Computed elastic constant C12 and Debye temperature for a set of crystals of three elements

Listed below are 11 crystals of three elements and their elastic constant C12 and Debye temperature, each computed in UPET 0.3.1 with PET-MAD-S 1.6.

| crystal | structure | C12 (GPa) | elastic Debye temperature (K) |
|---|---|---|---|
| BaTiO3 | cubic perovskite | 103.04 | 612.3 |
| ReTeS | F-43m | 56.51 | 257.0 |
| Sc3AlN4 | R-3m | 111.31 | 923.2 |
| HfPdSn | half-Heusler | 91.33 | 288.8 |
| GaCuTe2 | I-42d | 41.97 | 223.6 |
| TiTaRu2 | Heusler | 117.14 | 359.4 |
| Ti2AlRu | P3m1 | 91.39 | 396.3 |
| AlGa3Sb4 | P-4m2 | 19.14 | 248.6 |
| Li8TiO6 | P6_3cm | 49.70 | 773.7 |
| YAl2N3 | P-3m1 | 147.77 | 792.4 |
| V2Pb2O7 | Fd-3m | 99.35 | 397.8 |

In general, the Debye temperature is higher where the elastic constant C12 is higher. A counterexample is TiTaRu2, whose elastic constant C12 (117.14 GPa) is higher than that of Li8TiO6 (49.70 GPa) but whose Debye temperature (359.4 K) is lower than the value for Li8TiO6 (773.7 K). Of the crystals listed, YAl2N3 has the highest elastic constant C12, 147.77 GPa, and AlGa3Sb4 has the lowest elastic constant C12, 19.14 GPa.